# Computed density, density of states near the Fermi level, volume per atom and formation energy for crystals of space group Pm

Calculations with PBE in VASP yield the density, density of states near the Fermi level, volume per atom and formation energy of the 8 crystals of space group Pm in the table.

```
crystal      density (g/cm³)  DOS within 0.2 eV of the Fermi level (states/eV per atom)  volume per atom (Å³)  formation energy (eV/atom)
SiGe3Sn4               5.093                                                      0.119                  29.4                        0.11
PdPtTe2Se2             8.593                                                      0.413                  23.0                       −0.34
ZrNb3Si4               6.241                                                      0.561                  16.0                       −0.65
Nb3WSi4                7.817                                                      0.605                  15.3                       −0.41
Ni2Pd2SiGe3            8.071                                                      0.325                  14.8                       −0.39
TiNiPt2Si4             8.546                                                      0.567                  14.8                       −0.55
Ru4Si3Ge               8.321                                                      0.713                  14.0                       −0.46
CoRu3Si4               7.447                                                      0.622                  13.2                       −0.54
```

In the table, the largest volume per atom belongs to SiGe3Sn4 (29.4 Å³) and the smallest volume per atom to CoRu3Si4 (13.2 Å³). A higher density of states near the Fermi level mostly goes with a smaller volume per atom. A counterexample is ZrNb3Si4, whose density of states near the Fermi level of 0.561 states/eV per atom is higher than the 0.325 states/eV per atom of Ni2Pd2SiGe3, while its volume per atom, 16.0 Å³, is larger than the 14.8 Å³ found for Ni2Pd2SiGe3.

Such calculations leave open whether each crystal here can actually be made, and a few are known only on paper.